Degree of spin polarisation near the Fermi level and maximum atomic spin moment in a set of crystals that contain niobium

The table below lists the degree of spin polarisation near the Fermi level and maximum atomic spin moment of 10 crystals that contain niobium, and every value in it was calculated with PBE in FLEUR MaX-R8.1.

| crystal | degree of spin polarisation (%) | max. spin moment of an atom (μB) |
|---|---|---|
| NbCo6W (P-6m2) | 3 | 0.457 |
| HfNbFe4 (F-43m) | 29 | 1.736 |
| TiNbCo4 (F-43m) | 11 | 0.406 |
| TiNbAl2Co4 (P4/mmm) | 94 | 0.845 |
| Nb2Ni3Ag (R-3m) | 7 | 0.414 |
| NbCrC2 (R-3m) | 30 | 1.738 |
| NbMn2Al (Heusler) | 97 | 1.179 |
| Ca2NbFeO6 (P4/mmm) | 45 | 2.833 |
| NbVO4 (Cmmm) | 84 | 1.448 |
| TiNbO4 (I-4m2) | 71 | 0.403 |

If we sort the table by degree of spin polarisation near the Fermi level, NbMn2Al comes out on top with 97 %, and NbCo6W sits at the bottom with 3 %. The maximum atomic spin moment and the degree of spin polarisation near the Fermi level do not seem to follow each other in any clear way for the crystals listed. Two crystals can be alike in one property and quite different in another. TiNbCo4 and TiNbO4 have nearly the same maximum atomic spin moment, 0.406 μB and 0.403 μB, but their degree of spin polarisation near the Fermi level differs clearly, at 11 % and 71 %.